## A table of Young's modulus and Debye temperature for crystals that contain chromium

For each of 10 crystals that contain chromium, we calculated the Young's modulus and Debye temperature with PBEsol, using the unnamed code, and the results are collected in the table below.

\begin{tabular}{lrr}
\hline
crystal & Young's modulus (GPa) & elastic Debye temperature (K) \\
\hline
CrPt4 (I4/m) & 301.3 & 335 \\
Cr2Pd3Pt3 (Fmmm) & 269.4 & 364 \\
VCrNi8 (P4/m) & 285.7 & 529 \\
Hf2CrCN2 (P3m1) & 418.7 & 574 \\
CrRe2MoO12 (I4/mmm) & 299.3 & 638 \\
NbCrN2 (Imma) & 355.1 & 668 \\
CrSi2 (P6\_422) & 397.3 & 826 \\
Ti2CrN3 (Immm) & 445.9 & 880 \\
Ti2CrN3 (C2/m) & 455.6 & 889 \\
Cr3B2 (P4/mbm) & 532.2 & 907 \\
\hline
\end{tabular}

At one end of the range is Cr3B2, whose Debye temperature is highest in the table at 907 K, and at the other end is CrPt4, whose Debye temperature is lowest, at 335 K. Crystals with a higher Debye temperature tend to have a higher Young's modulus as well, although the trend is not strict. Not every pair follows this pattern. Compare VCrNi8 and CrPt4: VCrNi8 has the higher Debye temperature, 529 K to 335 K, and still its Young's modulus, 285.7 GPa, is lower than the 301.3 GPa of CrPt4.